Values of band gap and ionisation energy for films with (110) faces that contain nitrogen

The table lists band gap and ionisation energy for 10 films with (110) faces that contain nitrogen. All values were calculated with r2SCAN in VASP 6.6.1.

| crystal | crystal structure | film | band gap (eV) | ionisation energy (eV) |
|---|---|---|---|---|
| AlN(110) | zinc blende | 9.3 Å | 3.15 | 5.8 |
| Ge2N2O(110) | Cmc2_1 | 9.8 Å | 2.49 | 6.8 |
| TaNO(110) | P2_1/c | 7.0 Å | 2.13 | 5.6 |
| GaN(110) | zinc blende | 6.4 Å | 1.97 | 6.0 |
| ScAlN2(110) | P4/mmm | 19.3 Å | 1.42 | 3.7 |
| Mg3BN3(110) | P4/mmm | 4.4 Å | 1.36 | 4.3 |
| YN(110) | rock salt | 6.9 Å | 1.25 | 2.9 |
| YScInN3(110) | I4mm | 4.7 Å | 0.93 | 3.7 |
| Sc2Ga3N5(110) | – | 8 Å, Sc at the surface | 0.86 | 3.0 |
| NbN(110) | I4_1md | 17.5 Å | 0.40 | 2.9 |

A larger band gap goes with a higher ionisation energy in most cases here. An exception is YN(110). It has a larger band gap than Sc2Ga3N5(110) (1.25 eV and 0.86 eV), yet a lower ionisation energy (2.9 eV and 3.0 eV). The table can be split by whether the crystals contain scandium. The 3 that do have a mean ionisation energy of 3.5 eV. The others have a mean of 4.9 eV.